Crystals that contain cobalt: densities of states near the Fermi level

For 13 crystals that contain cobalt, the densities of states near the Fermi level were calculated with PBEsol in Quantum ESPRESSO and are given below. The mean atomic mass is not a result of the calculations. It follows from the formula.

\begin{tabular}{lrrr}
\hline
crystal & structure & mean atomic mass (u) & DOS within 0.2 eV of the Fermi level (states/eV per atom) \\
\hline
AlCo2CuO4 & C2/m & 34.0 & 0.32 \\
MnCo2NiB4 & Pm & 34.3 & 0.43 \\
ZrCoSi2 & Pmn2\_1 & 51.6 & 0.44 \\
ZrCo2PbO6 & P4/mmm & 51.2 & 0.53 \\
BaCoSO & Cmcm & 61.1 & 0.59 \\
CoWMoB2 & Cmmm & 72.1 & 0.64 \\
LaCoPb2 & Cmcm & 153.1 & 0.67 \\
Mn3Co3Ni2N2 & Pmmm & 48.7 & 0.95 \\
CaZrMn2Co2 & Imm2 & 59.8 & 1.03 \\
CoCu & WC type & 61.2 & 1.04 \\
Co3Au3Ru2 & P4mm & 121.2 & 1.11 \\
NbCoCu & Imma & 71.8 & 1.26 \\
Co3Ir & Cu3Au type & 92.3 & 1.43 \\
\hline
\end{tabular}

The mean atomic mass follows the density of states near the Fermi level in most cases: a higher density of states near the Fermi level, a higher mean atomic mass. NbCoCu and LaCoPb2 do not follow this: NbCoCu has the higher density of states near the Fermi level (1.26 states/eV per atom against 0.67 states/eV per atom), but its mean atomic mass is lower (71.8 u against 153.1 u). Splitting the table into the 3 crystals that contain oxygen and the rest gives mean densities of states near the Fermi level of 0.48 states/eV per atom and 0.90 states/eV per atom.